**Young's modulus, bulk modulus and density of crystals of space group Amm2 that contain selenium**

Here we give the Young's modulus, bulk modulus and density for 10 crystals of space group Amm2 that contain selenium. These are calculated values, obtained with PET-MAD-S 1.6 in UPET.

| crystal | Young's modulus (GPa) | bulk modulus (GPa) | density (g/cm³) |
|---|---|---|---|
| Mg3CdSeS3 | 51.1 | 55.9 | 3.09 |
| Zn4AlGaAg2Se8 | 60.3 | 57.6 | 5.28 |
| Zn4TeSe3 | 72.3 | 56.1 | 5.38 |
| Be3CdSeS3 | 92.8 | 77.1 | 3.68 |
| CdCu3SeS3 | 39.8 | 73.7 | 5.06 |
| MgCd2HgSe4 | 41.7 | 47.5 | 5.59 |
| CdHg3SeS3 | 36.0 | 52.4 | 6.88 |
| CdCu2SnSe2S2 | 59.5 | 62.6 | 5.27 |
| In2Ag2Te3Se | 25.8 | 38.5 | 5.77 |
| Zn4TeSeS2 | 77.1 | 62.5 | 4.91 |

The highest density in the table, 6.88 g/cm³, is found for CdHg3SeS3. At the other end, Mg3CdSeS3 has the lowest density, 3.09 g/cm³. Crystals with a higher bulk modulus tend to have a lower density, though not without exceptions. CdCu2SnSe2S2 goes against the trend when set beside Mg3CdSeS3. Its bulk modulus is higher, 62.6 GPa against 55.9 GPa, while its density is higher, 5.27 g/cm³ against 3.09 g/cm³. Compare Mg3CdSeS3 (bulk modulus 55.9 GPa, density 3.09 g/cm³) with Zn4TeSe3 (bulk modulus 56.1 GPa, density 5.38 g/cm³). The bulk modulus nearly agrees, while the density does not.